The table lists the mean nearest-neighbour distance, band gap, formation energy and density of 8 crystals of space group P-1, calculated with rVV10 in the unnamed code.

```
crystal     mean nearest-neighbour distance (Å)  band gap (eV)  formation energy (eV/atom)  density (g/cm³)
C4S3N5                                     1.44           0.00                      0.2736             2.19
Se3C4N5                                    1.49           0.00                      0.4490             3.35
Te6H2C7                                    1.59           0.15                      0.6211             4.50
FeC2S2N2                                   1.42           0.37                      0.0584             2.61
PdPtTe4O10                                 1.96           0.50                     −0.9051             6.61
PdPtS4O10                                  1.62           0.51                     −0.9414             4.16
PdPtSe4O10                                 1.79           0.66                     −0.7134             5.44
H5C9SClO                                   1.28           1.23                     −0.1968             1.75
```

The series PdPtS4O10 0.51 eV, PdPtSe4O10 0.66 eV, PdPtTe4O10 0.50 eV shows no steady trend in band gap down the group. Across the table, formation energy and band gap mostly move in opposite directions, a higher formation energy usually meaning a smaller band gap.

H5C9SClO runs against this trend: its formation energy is higher than that of PdPtTe4O10 (−0.1968 eV/atom against −0.9051 eV/atom), yet its band gap, at 1.23 eV, is larger than the 0.50 eV of PdPtTe4O10. For the 4 crystals that contain oxygen, the mean band gap is 0.72 eV, compared with 0.13 eV for all other entries.